## Calculated mean nearest-neighbour distance and density of states near the Fermi level of films that contain tungsten

Each row gives one of 10 films that contain tungsten. The columns hold the mean nearest-neighbour distance and density of states near the Fermi level, as calculated with LDA in VASP.

```
crystal	crystal structure	film	mean nearest-neighbour distance (Å)	DOS within 0.2 eV of the Fermi level (states/eV per atom)
Al2W(100)	Cmmm	3.7 Å	2.596	0.8
WMo4(110)	I4/m	9.9 Å	2.610	0.7
WMoN2(100)	Pnnm	4.9 Å	2.067	0.5
WN(11-20)	WC type	7.1 Å	2.112	0.6
NbWB2(010)	Amm2	9.6 Å	2.057	0.6
NbW(100)	Cmmm	8.0 Å	2.655	1.0
TaWMo(100)	Fmm2	7.9 Å	2.594	1.0
TaWN2(11-20)	P3m1	4.5 Å	1.983	0.4
W2MoSi5Ge(010)	Fmm2	13.6 Å	2.533	0.5
Ta3W2N5(11-20)	–	7 Å, W at the surface	2.109	0.5
```

Crystals with a larger mean nearest-neighbour distance mostly have a higher density of states near the Fermi level as well. The tendency has exceptions. W2MoSi5Ge(010) and NbWB2(010) do not fit the tendency. The mean nearest-neighbour distance is 2.533 Å for W2MoSi5Ge(010) and 2.057 Å for NbWB2(010). The density of states near the Fermi level is 0.5 states/eV per atom for W2MoSi5Ge(010) and 0.6 states/eV per atom for NbWB2(010), so the density of states near the Fermi level of W2MoSi5Ge(010) is lower.

One more exception comes from WMo4(110) and TaWMo(100). Although the mean nearest-neighbour distance of WMo4(110) is larger at 2.610 Å, compared with 2.594 Å for TaWMo(100), the density of states near the Fermi level of WMo4(110) is lower at 0.7 states/eV per atom, compared with 1.0 states/eV per atom for TaWMo(100). WMo4(110) and TaWMo(100) have nearly the same mean nearest-neighbour distance, at 2.610 Å and 2.594 Å. Their density of states near the Fermi level differs clearly, at 0.7 states/eV per atom and 1.0 states/eV per atom. The mean density of states near the Fermi level is 0.5 states/eV per atom for the 4 crystals that contain nitrogen. It is 0.8 states/eV per atom for the remaining ones.